Table of Young's modulus and bulk modulus for crystals that contain tungsten

Calculations with LDA in Quantum ESPRESSO 7.5 gave the Young's modulus and bulk modulus of the 12 crystals that contain tungsten shown below.

```
crystal	structure	Young's modulus (GPa)	bulk modulus (GPa)
WO3	P6/mmm	298	194.8
WN	WC type	503	426.3
RuWSi	half-Heusler	235	252.5
Ta2PtW	P4/mmm	239	278.6
PtWMo2	P4/mmm	354	314.2
Zn4WO7	F-43m	99	174.2
WO3	P4/nmm	271	209.0
WP	WC type	396	267.9
WMoN2	Pmm2	470	408.8
Ti2PtW	P4/mmm	240	231.1
WO3	ReO3 type	345	262.5
CrWMo2N4	P-3m1	602	400.8
```

A higher Young's modulus generally goes with a higher bulk modulus. An exception is WO3 (P6/mmm). With a higher Young's modulus than RuWSi (298 GPa and 235 GPa), it has the lower bulk modulus (194.8 GPa and 252.5 GPa). The same holds for WO3 (P4/nmm) relative to Ta2PtW. At 271 GPa, its Young's modulus is higher than the 239 GPa of Ta2PtW, yet its bulk modulus, 209.0 GPa, is lower than the 278.6 GPa of Ta2PtW. Crystals that contain nitrogen, 3 in number, show a mean bulk modulus of 412.0 GPa, while the others show 242.8 GPa.